For 9 crystals of space group Pm-3m, the density of states near the Fermi level and electron–phonon coupling constant given in the table were obtained from PBEsol calculations performed with ABINIT. The mean atomic mass is not a calculated result but follows directly from the chemical formula.

| crystal | DOS within 0.2 eV of the Fermi level (states/eV per atom) | electron–phonon coupling λ | mean atomic mass (u) |
|---|---|---|---|
| Mg3InC | 0.319 | 0.321 | 39.9 |
| Sc3ZnO | 0.413 | 0.186 | 43.2 |
| Sc3InN | 0.461 | 0.157 | 52.7 |
| MgSc3O | 0.557 | 0.183 | 35.0 |
| Sc3GaO | 0.577 | 0.310 | 44.1 |
| Sc3InO | 0.634 | 0.277 | 53.1 |
| Hf4O | 0.705 | 0.393 | 146.0 |
| Ca3GeN | 0.745 | 0.403 | 41.4 |
| Zr4O | 0.752 | 0.395 | 76.2 |

The electron–phonon coupling constant ranges from 0.157 for Sc3InN to 0.403 for Ca3GeN. In general, a larger electron–phonon coupling constant goes along with a higher density of states near the Fermi level in this set. For Mg3InC and MgSc3O the tendency does not hold. With 0.321, the electron–phonon coupling constant of Mg3InC is larger than the 0.183 of MgSc3O, yet its density of states near the Fermi level, 0.319 states/eV per atom, is lower than 0.557 states/eV per atom.